For 11 tin vacancies I calculated the defect formation energy, maximum shift of a host atom and outward shift of the neighbours with PET-OMat-S in UPET. The results are in the table that follows.

```
crystal,crystal structure,defect,defect formation energy (eV),max. shift of a host atom (Å),mean outward shift of neighbours (Å)
Si3Sn,R3m,"Sn vacancy, cell of 27 atoms",2.241,0.72,-0.548
SiSn9,R3m,"Sn vacancy (site 5 of 9), cell of 29 atoms",1.344,0.69,-0.678
Si2Ge3Sn,P3m1,"Sn vacancy, cell of 23 atoms",1.605,0.58,-0.436
Ge11Sn5,Pmm2,"Sn vacancy (site 1 of 3), cell of 31 atoms",2.315,0.48,-0.365
Ge3Sn3N8,P-6,"Sn vacancy, cell of 27 atoms",7.703,0.34,0.003
CdSnTeSe,R3m,"Sn vacancy, cell of 27 atoms",0.714,0.30,0.170
MgCu4Sn,F-43m,"Sn vacancy, cell of 23 atoms",1.789,0.28,-0.047
Si4SnC5,R3m,"Sn vacancy, cell of 39 atoms",3.819,0.20,-0.032
Ca3SnH2,Cmcm,"Sn vacancy, cell of 23 atoms",2.947,0.12,0.024
Sc2Ni2Sn,P4/mbm,"Sn vacancy, cell of 29 atoms",2.703,0.11,0.016
TiNiSn,half-Heusler,"Sn vacancy, cell of 23 atoms",4.354,0.05,-0.006
```

The Sn vacancy in CdSnTeSe has the largest outward shift of the neighbours in the table, at 0.170 Å, and the Sn vacancy in SiSn9 the smallest outward shift of the neighbours, at -0.678 Å. I see a tendency for the maximum shift of a host atom to run against the outward shift of the neighbours: where the outward shift of the neighbours is larger, the maximum shift of a host atom is mostly smaller.

I find that the Sn vacancy in CdSnTeSe and the Sn vacancy in TiNiSn break the tendency. The Sn vacancy in CdSnTeSe has the larger outward shift of the neighbours (0.170 Å to -0.006 Å), while its maximum shift of a host atom, 0.30 Å, is larger than that of the Sn vacancy in TiNiSn, 0.05 Å. The Sn vacancy in Ge3Sn3N8 and the Sn vacancy in MgCu4Sn are a second exception: the Sn vacancy in Ge3Sn3N8 has the larger outward shift of the neighbours (0.003 Å against -0.047 Å), yet its maximum shift of a host atom of 0.34 Å is larger than the 0.28 Å of the Sn vacancy in MgCu4Sn. The 4 crystals that contain silicon have a mean outward shift of the neighbours of -0.424 Å. For the others the mean is -0.029 Å. I treat the defects as neutral, with energies for exchanging atoms with the pure elements.